Table of maximum gap near the Fermi level, substitution energy, distance to the site's neighbours and change in volume per atom for point defects in crystals that contain arsenic

Below are the maximum gap near the Fermi level, substitution energy, distance to the site's neighbours and change in volume per atom of 7 point defects in crystals that contain arsenic. The calculations used r2SCAN as implemented in the unnamed code.

| crystal | crystal structure | defect | max. gap near the Fermi level (eV) | substitution energy (eV) | mean distance to neighbours (Å) | change in volume (%) |
|---|---|---|---|---|---|---|
| Ti4Co4SbAs3 | P-43m | Nb-doped, cell of 24 atoms | 1.3 | 1.5 | 2.458 | 0.770 |
| MgGeAs2 | I-42d | P-doped, cell of 32 atoms | 0.9 | 1.4 | 2.414 | -0.049 |
| Mg2AsI | P3m1 | Li-doped, −0.75% biaxial strain in the (0001) plane, cell of 36 atoms | 1.3 | 1.1 | 2.508 | 0.040 |
| Al2AsP | P-4m2 | Ti-doped, cell of 32 atoms | 0.8 | 0.8 | 2.447 | 0.793 |
| Cd2Si2As3P | C2 | S-doped, cell of 32 atoms | 1.1 | 0.6 | 2.513 | 0.779 |
| GaB5As6 | Cm | Si-doped, cell of 36 atoms | 0.5 | 0.3 | 2.044 | -0.681 |
| Ga6Sb2AsP3 | C2 | In-doped, cell of 36 atoms | 0.7 | 0.3 | 2.640 | 1.260 |

The mean substitution energy is 0.6 eV among the 3 crystals that contain phosphorus and 1.1 eV among the rest. Compared pair by pair, the crystal whose maximum gap near the Fermi level is larger usually has the higher substitution energy too. Li-doped Mg2AsI and P-doped MgGeAs2 run counter to this tendency. The maximum gap near the Fermi level of Li-doped Mg2AsI (1.3 eV) exceeds that of P-doped MgGeAs2 (0.9 eV), whereas the substitution energy of Li-doped Mg2AsI (1.1 eV) is lower than that of P-doped MgGeAs2 (1.4 eV).

The defects are neutral. Their energies refer to atoms exchanged with the pure elements.